The table below lists the mean nearest-neighbour distance, formation energy and density of 12 crystals that contain titanium, calculated with PET-MAD-S 1.6 in UPET 0.3.1. The mean atomic mass follows from the formula alone and is not computed.

```
crystal	mean nearest-neighbour distance (Å)	formation energy (eV/atom)	mean atomic mass (u)	density (g/cm³)
ZrTi3Si8 (Amm2)	2.498	-0.5622	38	4.296
Cs2TiAg2S4 (P4_2/mcm)	2.645	-1.2137	73	4.336
Ti3C2 (P-3m1)	2.103	-0.9064	34	4.570
Ti2NbVSi8 (C222)	2.504	-0.5097	39	4.705
Ti5C2N3 (C2/m)	2.127	-1.6586	31	5.164
Ti4NbN5 (I4/m)	2.097	-1.8289	35	6.020
TiNbCN (P3m1)	2.204	-0.9140	42	6.418
TiNbN2 (P4/mmm)	2.161	-1.5602	42	6.877
Ti2CuAg (P4mm)	2.685	-0.0825	67	7.115
HfTiH4 (R-3m)	1.952	-0.5066	38	8.005
ZrHfTi2N4 (I-4m2)	2.172	-1.9324	53	8.092
TiMo3 (Cmmm)	2.719	-0.0766	84	8.794
```

Reading down the mean nearest-neighbour distance column, the largest value is that of TiMo3, 2.719 Å, and the smallest value is that of HfTiH4, 1.952 Å. As a rule, though not without exception, a crystal with a higher mean atomic mass also has a larger mean nearest-neighbour distance. The trend does not hold for every pair. TiNbN2 has the higher mean atomic mass (42 u against 38 u), yet its mean nearest-neighbour distance is smaller than that of ZrTi3Si8 (2.161 Å against 2.498 Å).

These results say nothing about whether each crystal can be made, and some of the crystals are known only from calculations.